Below are the calculated shear modulus, bulk modulus and band gap of 6 crystals that contain silicon. All values come from optB88-vdW calculations in CP2K.

```json
[
  {"crystal": "TaSi", "structure": "rock salt", "shear modulus (GPa)": 73.06, "bulk modulus (GPa)": 158.6, "band gap (eV)": 0.000},
  {"crystal": "Si11Ge", "structure": "Pmm2", "shear modulus (GPa)": 63.66, "bulk modulus (GPa)": 85.7, "band gap (eV)": 0.744},
  {"crystal": "SiGe", "structure": "Pmm2", "shear modulus (GPa)": 56.00, "bulk modulus (GPa)": 71.7, "band gap (eV)": 0.587},
  {"crystal": "NiSi2", "structure": "fluorite", "shear modulus (GPa)": 44.42, "bulk modulus (GPa)": 132.3, "band gap (eV)": 0.000},
  {"crystal": "SiS2", "structure": "CdI2 type", "shear modulus (GPa)": 32.75, "bulk modulus (GPa)": 48.6, "band gap (eV)": 1.387},
  {"crystal": "AuSi", "structure": "NiAs type", "shear modulus (GPa)": 15.12, "bulk modulus (GPa)": 99.7, "band gap (eV)": 0.000}
]
```

Crystals with a larger band gap mostly have a lower bulk modulus. Si11Ge does not follow this tendency: its band gap is larger than that of SiGe (0.744 eV compared with 0.587 eV), yet its bulk modulus is higher (85.7 GPa compared with 71.7 GPa).